Below are the minimum direct gap and ionisation energy of 14 films that contain aluminium, all calculated with PBEsol+D3 using SIESTA 5.4.2. The crystal structures used here had been relaxed beforehand with PBEsol.

| crystal | crystal structure | film | minimum direct gap (eV) | ionisation energy (eV) |
|---|---|---|---|---|
| Al3Ga2Sb4As(11-20) | R3m | 8.6 Å | 1.127 | 4.725 |
| AlGaAg2As2I2(100) | C2 | 6.1 Å | 1.512 | 4.736 |
| AlGaInSb3(100) | Imm2 | 4.4 Å | 1.019 | 4.764 |
| AlGa2As2P(11-20) | P3m1 | 5.9 Å | 0.470 | 5.213 |
| AlIn3P4(11-20) | P3m1 | 10.2 Å | 1.684 | 5.263 |
| NaLiAl2Se4(110) | C222_1 | 13.2 Å | 2.472 | 5.300 |
| Al5As4P(010) | Cm | 8.0 Å | 1.348 | 5.341 |
| GaAlN2(11-20) | P3m1 | 4.7 Å | 1.638 | 5.464 |
| Al4GaP5(11-20) | R3m | 7.7 Å | 1.457 | 5.518 |
| AlB2N3(100) | I-4m2 | 5.4 Å | 2.799 | 5.722 |
| LiAlS2(11-20) | P3m1 | 7.5 Å | 2.698 | 6.021 |
| LiAlO2(001) | P4_12_12 | 7.8 Å | 3.776 | 6.376 |
| AlInO3(11-20) | R3c | 10.3 Å | 1.854 | 6.657 |
| Al2O3(11-20) | R-3c | 7.2 Å | 3.161 | 7.005 |

At the top of the minimum direct gap range is LiAlO2(001) with 3.776 eV, and at the bottom is AlGa2As2P(11-20) with 0.470 eV. The minimum direct gap and the ionisation energy tend to move together in this set: crystals with a larger minimum direct gap usually have a higher ionisation energy. The tendency does not hold for AlIn3P4(11-20) and Al4GaP5(11-20). With 1.684 eV against 1.457 eV, AlIn3P4(11-20) has the larger minimum direct gap, but its ionisation energy, 5.263 eV, is lower than that of Al4GaP5(11-20), 5.518 eV. Crystals that contain lithium (3 of them) average 2.982 eV in minimum direct gap, while the others average 1.643 eV.